# Table of band gaps for crystals of space group P-6m2 that contain sulfur

10 crystals of space group P-6m2 that contain sulfur with their band gaps, calculated with rVV10 in Quantum ESPRESSO 7.5. Before these calculations, all structures were relaxed with PBE+D3(BJ). Unlike the other columns, mean atomic mass follows directly from the formula.

| crystal | mean atomic mass (u) | band gap (eV) |
|---|---|---|
| WSeS | 98.3 | 0.82 |
| WMoS4 | 68.0 | 0.75 |
| WMo3S8 | 60.7 | 0.72 |
| MoSeS | 69.0 | 0.64 |
| GaInSeS | 73.9 | 0.47 |
| ReSeS | 99.1 | 0.00 |
| TaMoS4 | 67.5 | 0.00 |
| ReMoS4 | 68.4 | 0.00 |
| PtMoS4 | 69.9 | 0.00 |
| HfSeS | 96.5 | 0.00 |

In this table, band gap does not follow mean atomic mass in any clear way.